The table below lists the volume per atom and density of 9 crystals that contain chlorine, all calculated with PBE in the unnamed code.

| crystal | structure | volume per atom (Å³) | density (g/cm³) |
|---|---|---|---|
| Li5Cl3 | Im-3m | 19.04 | 1.5 |
| CuCl | R3m | 19.95 | 4.1 |
| WCl | R-3m | 21.85 | 8.3 |
| AgCl | Cmcm | 22.10 | 5.4 |
| Si3Cl2 | P6mm | 22.70 | 2.3 |
| PdCl4 | Cmmm | 25.53 | 3.2 |
| Hf4Cl3 | P4/mmm | 27.88 | 7.0 |
| Tl3Cl | Cu3Au type | 31.51 | 8.5 |
| SiCl5 | P-3m1 | 43.49 | 1.3 |

The density and the volume per atom show no obvious trend against each other in this set. To get the density, take the mean atomic mass in u, divide it by the volume per atom in Å³, and multiply by 1.6605. The result is in g/cm³. The volume per atom ranges from 19.04 Å³ for Li5Cl3 up to 43.49 Å³ for SiCl5. Because PBE usually gives slightly larger volumes than measured, the densities here are likely slightly too low.